The table below lists the distance to the site's neighbours and change in volume per atom of 7 point defects in crystals that contain silver, which I calculated with MACE-MPA-0 in MACE.

```
crystal	crystal structure	defect	mean distance to neighbours (Å)	change in volume (%)
LaTa2AgO7	I-4m2	Nb-doped, cell of 44 atoms	2.0496	0.083
Na2Ag2TeSe	P4mm	Br-doped, cell of 24 atoms	3.3142	5.122
Lu2AgIrBi2	R3m	Zn-doped, cell of 24 atoms	2.9546	-0.231
LaAl3Ag	I4mm	Sn-doped, cell of 45 atoms	2.7994	0.818
AlCoAg	P3m1	Cd-doped, cell of 27 atoms	2.9234	2.615
AlAg	P3m1	Li-doped, cell of 32 atoms	2.9319	-0.488
TaAlNiAg	F-43m	Mn-doped, cell of 32 atoms	2.7033	-0.162
```

I get the largest distance to the site's neighbours for Br-doped Na2Ag2TeSe, at 3.3142 Å, and the smallest distance to the site's neighbours for Nb-doped LaTa2AgO7, at 2.0496 Å. In this set, knowing the change in volume per atom of a crystal tells me little about its distance to the site's neighbours.